# Calculated effective hole mass, band gap and effective electron mass of crystals that contain selenium

The table lists the effective hole mass, band gap and effective electron mass of 6 crystals that contain selenium, calculated with HSE06+D3(BJ) in VASP 6.6.1. All calculations use structures relaxed earlier with r2SCAN+D3(BJ). The mean atomic mass is taken from the formula, not from any calculation.

```
crystal             hole mass (mₑ)  band gap (eV)  electron mass (mₑ)  mean atomic mass (u)
H16Se2C11 (P-1)                1.8          2.276                4.96                 10.56
Cu2Bi2SeSO2 (P4mm)             0.6          1.328                0.32                 86.01
Ga2TeSe (P-3m1)                0.3          1.321                0.14                 86.50
Hg4Se3S (Pm)                   0.7          1.852                0.33                133.92
Hg4SeS3 (Pm)                   0.7          2.153                0.49                122.19
HgSe (Pnma)                    0.6          1.794                0.27                139.78
```

Of these crystals, H16Se2C11 has the largest effective electron mass, at 4.96 mₑ, and Ga2TeSe the smallest effective electron mass, at 0.14 mₑ. The effective electron mass mostly follows the effective hole mass, being larger in crystals whose effective hole mass is larger.